This table collects the mean nearest-neighbour distance and band gap of 9 sheets that contain iodine. The values come from PBEsol calculations carried out in SIESTA.

```
crystal      mean nearest-neighbour distance (Å)  band gap (eV)
Mg4IBr7                                   2.7089          4.617
Mg4I5Br3                                  2.7975          3.720
Bi2IBrCl4                                 2.7923          2.961
Bi2I3BrCl2                                2.8860          2.650
SrSnI2F2                                  2.7762          2.259
Cd2Sn2P2IBr                               2.7464          0.988
LaTe2I2                                   2.9660          0.941
Sn2Pb2P2IBr                               2.7412          0.732
AlPd4RuI2                                 2.6991          0.000
```

Of all entries, LaTe2I2 has the largest mean nearest-neighbour distance, at 2.9660 Å. AlPd4RuI2 has the smallest, at 2.6991 Å. No clear relation between mean nearest-neighbour distance and band gap is apparent in this table. With almost equal mean nearest-neighbour distances, 2.7089 Å for Mg4IBr7 and 2.6991 Å for AlPd4RuI2, the two crystals still differ markedly in band gap: 4.617 eV against 0.000 eV.